In this round I calculated volume per atom and density for 16 crystals of space group I4/mmm using the unnamed code with PBE, and I list the values here. The mean atomic mass in the table is not a calculated result. It follows directly from the formula of each crystal.

| crystal | volume per atom (Å³) | density (g/cm³) | mean atomic mass (u) |
|---|---|---|---|
| MgZn4O | 17.48 | 4.78 | 50.3 |
| MoSi3 | 13.81 | 5.42 | 45.1 |
| Sn3SeS2 | 26.00 | 5.31 | 83.2 |
| HfSi3 | 15.82 | 6.89 | 65.7 |
| BiTe | 34.42 | 8.12 | 168.3 |
| LiSb2 | 25.46 | 5.45 | 83.5 |
| SrZr2O3 | 18.73 | 4.70 | 53.0 |
| Ta | 18.10 | 16.60 | 180.9 |
| Al3BN2 | 15.55 | 2.13 | 20.0 |
| Cs2Au | 60.42 | 4.24 | 154.3 |
| GaCd2 | 22.33 | 7.30 | 98.2 |
| Ga4O | 16.93 | 5.79 | 59.0 |
| TiW2 | 16.12 | 14.27 | 138.5 |
| Ge3Se | 20.71 | 5.95 | 74.2 |
| TiMo2Ge6 | 15.64 | 7.97 | 75.1 |
| NaB12 | 9.14 | 2.13 | 11.7 |

Of the crystals in the table, Cs2Au has the largest volume per atom (60.42 Å³) and NaB12 the smallest volume per atom (9.14 Å³). Broadly, a crystal with a higher mean atomic mass also has a larger volume per atom in these results. The trend does not hold for Ta and Sn3SeS2. Although the mean atomic mass of Ta is higher (180.9 u compared with 83.2 u), its volume per atom of 18.10 Å³ is smaller than the 26.00 Å³ of Sn3SeS2. I see a further case with TiW2 and Ge3Se: TiW2 has the higher mean atomic mass (138.5 u, compared with 74.2 u for Ge3Se), but its volume per atom is smaller, at 16.12 Å³ against 20.71 Å³.